## Calculated shear modulus, maximum zone-centre phonon frequency without LO shift and bulk modulus of crystals of space group Pmm2 that contain ruthenium

I ran PET-OMat-S calculations in UPET for 14 crystals of space group Pmm2 that contain ruthenium. The table gives the resulting shear modulus, maximum zone-centre phonon frequency without LO shift and bulk modulus for each of them.

\begin{tabular}{lrrr}
\hline
crystal & shear modulus (GPa) & max. phonon at Γ, no LO shift (cm⁻¹) & bulk modulus (GPa) \\
\hline
TaNbIrRu5 & 126.8 & 192 & 262 \\
TaNbPtRu5 & 126.6 & 198 & 256 \\
Co2Ni3PdRu2 & 87.0 & 234 & 190 \\
MnNi4Pt2Ru & 84.2 & 246 & 177 \\
CuRu3 & 112.4 & 253 & 254 \\
Ni6PtRu & 75.7 & 261 & 198 \\
Ni3Ru5 & 119.5 & 262 & 256 \\
MnCo2Ni4Ru & 83.4 & 269 & 173 \\
RuMoSiGe & 61.0 & 330 & 200 \\
Nb3Al3Ru2 & 63.9 & 336 & 172 \\
TiNbAl2Ru4 & 63.6 & 354 & 184 \\
Pd2PtRuSi8 & 9.5 & 360 & 137 \\
Ti3Al3Ru2 & 52.8 & 363 & 143 \\
Al4Co2RhRu & 109.5 & 379 & 184 \\
\hline
\end{tabular}

On the whole, maximum zone-centre phonon frequency without LO shift falls as shear modulus rises in this table, though not in every case. Among the exceptions I count Al4Co2RhRu and RuMoSiGe. Here the crystal with the higher shear modulus, Al4Co2RhRu (109.5 GPa against 61.0 GPa), has the higher maximum zone-centre phonon frequency without LO shift (379 cm⁻¹ against 330 cm⁻¹). The 4 crystals that contain aluminium have a mean maximum zone-centre phonon frequency without LO shift of 358 cm⁻¹. For the others the mean is 260 cm⁻¹.